**On the lattice parameter b and lattice parameter c of crystals of the NiAs type**

Using VASP with PBE, we computed lattice parameter b and lattice parameter c for 7 crystals of the NiAs type. The values follow.

<table>
<tr><th>crystal</th><th>b (Å)</th><th>c (Å)</th></tr>
<tr><td>ZrSi</td><td>6.47</td><td>6.84</td></tr>
<tr><td>HfSi</td><td>6.46</td><td>6.65</td></tr>
<tr><td>CoSe</td><td>6.27</td><td>5.22</td></tr>
<tr><td>ZrGe</td><td>6.60</td><td>6.84</td></tr>
<tr><td>TiS</td><td>5.64</td><td>6.47</td></tr>
<tr><td>HfGe</td><td>6.60</td><td>6.66</td></tr>
<tr><td>TiSi</td><td>6.01</td><td>6.51</td></tr>
</table>

Crystals whose lattice parameter c is larger tend to have a larger lattice parameter b as well. Compared with HfGe, ZrSi has a larger lattice parameter c (6.84 Å, 6.66 Å) and still a smaller lattice parameter b (6.47 Å, 6.60 Å). The series TiSi 6.01 Å, ZrSi 6.47 Å, HfSi 6.46 Å gives a lattice parameter b that rises at some steps and falls at others.